# Minimum direct gap and ionisation energy of sheets that contain oxygen

We ran HSE06@PBE calculations in GPAW for 12 sheets that contain oxygen, and the table gives their minimum direct gap and ionisation energy. The geometries were taken from an earlier relaxation with PBE+D3(BJ).

| crystal | form | minimum direct gap (eV) | ionisation energy (eV) |
|---|---|---|---|
| AgNO2 | 3 layers | 2.732 | 7.51 |
| HgSO4 | 2 layers | 3.949 | 8.42 |
| Hg3B2O6 | single layer | 5.172 | 7.85 |
| MgH2O2 | single layer | 4.958 | 5.95 |
| SrH4O3 | 2 layers | 5.873 | 7.68 |
| TeO2 | single layer | 3.693 | 6.74 |
| LiIO4 | single layer | 5.018 | 9.82 |
| Ge2CO2 | 2 layers | 2.905 | 8.47 |
| In2Cd2O5 | 2 layers | 1.839 | 8.87 |
| PtO2 | 5 layers | 3.443 | 8.08 |
| ZrMo2O8 | 2 layers | 5.123 | 10.00 |
| WO2 | 4 layers | 2.327 | 6.51 |

Of all entries, SrH4O3 has the largest minimum direct gap (5.873 eV) and In2Cd2O5 the smallest minimum direct gap (1.839 eV). The minimum direct gaps do not follow the ionisation energies in any recognisable pattern.